Calculated minimum direct gaps of crystals that contain oxygen

This table gives the minimum direct gaps of 18 crystals that contain oxygen. The values come from optB88-vdW calculations run in CP2K 2026.2. Atomic positions and cells were relaxed beforehand with PBEsol. The mean atomic mass was taken from the formula, not from the calculations.

| crystal | mean atomic mass (u) | minimum direct gap (eV) |
|---|---|---|
| MgCd3O4 (Amm2) | 53.19 | 0.328 |
| SnO2 (Pbcn) | 50.24 | 1.277 |
| CeO2 (fluorite) | 57.37 | 1.742 |
| SrSnO3 (I4/mcm) | 50.87 | 2.005 |
| Ga2O3 (C2/m) | 37.49 | 2.268 |
| HfSnO4 (Cmmm) | 60.20 | 2.477 |
| HfPbO3 (cubic perovskite) | 86.74 | 2.591 |
| Ba2TaBiO6 (C2/m) | 76.06 | 2.592 |
| TiO2 (Pbcn) | 26.62 | 2.675 |
| LuVO4 (I4_1/amd) | 48.32 | 2.892 |
| LaYV2O8 (I-4m2) | 38.14 | 2.937 |
| ScInO3 (C2/m) | 41.55 | 3.037 |
| Sr2TiSnO6 (Fm-3m) | 43.78 | 3.215 |
| Sr2ZnWO6 (P2_1/c) | 52.05 | 3.297 |
| CaHfO3 (cubic perovskite) | 53.31 | 4.215 |
| LaMg2TaO6 (R-3) | 46.45 | 4.406 |
| ZrHf3O8 (P1) | 62.89 | 4.436 |
| HfO2 (Pca2_1) | 70.16 | 4.735 |

The largest value of the minimum direct gap is 4.735 eV, for HfO2. The smallest is 0.328 eV, for MgCd3O4. No clear link between the mean atomic mass and the minimum direct gap appears in these data.